**A table of density, Fermi velocity and density of states near the Fermi level for crystals of space group R-3m**

Each row is one of 11 crystals of space group R-3m, and the columns give its density, Fermi velocity and density of states near the Fermi level as calculated with r2SCAN using VASP.

```json
[
  {"crystal": "HfW", "density (g/cm³)": 16.14, "mean Fermi velocity (×10⁵ m/s)": 4.703, "DOS within 0.2 eV of the Fermi level (states/eV per atom)": 1.27},
  {"crystal": "FePd", "density (g/cm³)": 9.78, "mean Fermi velocity (×10⁵ m/s)": 3.945, "DOS within 0.2 eV of the Fermi level (states/eV per atom)": 0.85},
  {"crystal": "TaMoSi2", "density (g/cm³)": 8.54, "mean Fermi velocity (×10⁵ m/s)": 3.982, "DOS within 0.2 eV of the Fermi level (states/eV per atom)": 0.82},
  {"crystal": "LiMoSe2", "density (g/cm³)": 6.05, "mean Fermi velocity (×10⁵ m/s)": 3.172, "DOS within 0.2 eV of the Fermi level (states/eV per atom)": 0.76},
  {"crystal": "CuMo", "density (g/cm³)": 9.51, "mean Fermi velocity (×10⁵ m/s)": 6.113, "DOS within 0.2 eV of the Fermi level (states/eV per atom)": 0.69},
  {"crystal": "Nb2AlC", "density (g/cm³)": 6.31, "mean Fermi velocity (×10⁵ m/s)": 4.221, "DOS within 0.2 eV of the Fermi level (states/eV per atom)": 0.56},
  {"crystal": "FeW3", "density (g/cm³)": 16.93, "mean Fermi velocity (×10⁵ m/s)": 5.315, "DOS within 0.2 eV of the Fermi level (states/eV per atom)": 0.56},
  {"crystal": "MgGeSb2", "density (g/cm³)": 5.67, "mean Fermi velocity (×10⁵ m/s)": 7.565, "DOS within 0.2 eV of the Fermi level (states/eV per atom)": 0.54},
  {"crystal": "AlSb", "density (g/cm³)": 5.47, "mean Fermi velocity (×10⁵ m/s)": 14.010, "DOS within 0.2 eV of the Fermi level (states/eV per atom)": 0.50},
  {"crystal": "MgCd", "density (g/cm³)": 5.24, "mean Fermi velocity (×10⁵ m/s)": 12.800, "DOS within 0.2 eV of the Fermi level (states/eV per atom)": 0.36},
  {"crystal": "LiMoO2", "density (g/cm³)": 6.28, "mean Fermi velocity (×10⁵ m/s)": 6.821, "DOS within 0.2 eV of the Fermi level (states/eV per atom)": 0.24}
]
```

The density ranges from 5.24 g/cm³ for MgCd up to 16.93 g/cm³ for FeW3. Where the density of states near the Fermi level is higher, the density is usually higher too. Not every pair follows this. For TaMoSi2 and FeW3 the density of states near the Fermi level is 0.82 states/eV per atom and 0.56 states/eV per atom, and the density is 8.54 g/cm³ and 16.93 g/cm³, so TaMoSi2 has the higher density of states near the Fermi level but the lower density.